## Computed net spin moment per atom and work function of films with (100) faces that contain phosphorus

This table holds calculated values, not measured ones: the net spin moment per atom and work function of 7 films with (100) faces that contain phosphorus, obtained with PBEsol in Quantum ESPRESSO.

```
crystal         crystal structure                     film  net moment per atom (μB)  work function (eV)
CaCo2P2(100)               I4/mmm                    7.6 Å                       0.0                 4.2
CaCoNiP2(100)               I-4m2                    7.7 Å                       0.0                 4.0
BaFe2AsP(100)                I4mm                    3.8 Å                       0.8                 4.3
MnP(100)                        –    8 Å, P at the surface                       0.9                 4.9
Mn4AsP3(100)                    –  10 Å, As at the surface                       0.9                 4.7
Mn2CoNiP2(100)             Pmn2_1                    6.8 Å                       1.0                 4.7
Mn3AsP2(100)                    –   8 Å, As at the surface                       1.0                 4.7
```

Crystals with a larger net spin moment per atom mostly have a larger work function as well. The tendency does not hold for Mn2CoNiP2(100) and MnP(100). The net spin moment per atom of Mn2CoNiP2(100) is 1.0 μB and that of MnP(100) is 0.9 μB, but the work function of Mn2CoNiP2(100), 4.7 eV, is smaller than the 4.9 eV of MnP(100).